### Calculated Fermi velocity and density of states near the Fermi level of crystals with the half-Heusler structure that contain silicon

Here we compare 9 crystals with the half-Heusler structure that contain silicon in terms of their Fermi velocity and density of states near the Fermi level. The values were computed with LDA, using GPAW 26.7.0. Before these calculations, all structures were relaxed with PBEsol.

| crystal | mean Fermi velocity (×10⁵ m/s) | DOS within 0.2 eV of the Fermi level (states/eV per atom) |
|---|---|---|
| AlInSi | 9.819 | 0.22 |
| NiSiGe | 7.718 | 0.33 |
| IrMoSi | 3.869 | 0.72 |
| VPtSi | 1.746 | 0.86 |
| TiVSi | 2.851 | 1.21 |
| NiMoSi | 1.995 | 1.37 |
| VNiSi | 1.456 | 1.38 |
| CoMoSi | 1.820 | 1.50 |
| VRuSi | 2.291 | 1.50 |

On the whole, the density of states near the Fermi level is lower in crystals whose Fermi velocity is higher, although not in every case. The tendency breaks down for VRuSi and VPtSi: VRuSi has the higher Fermi velocity of the two (2.291 ×10⁵ m/s against 1.746 ×10⁵ m/s), yet its density of states near the Fermi level (1.50 states/eV per atom) is higher than that of VPtSi (0.86 states/eV per atom).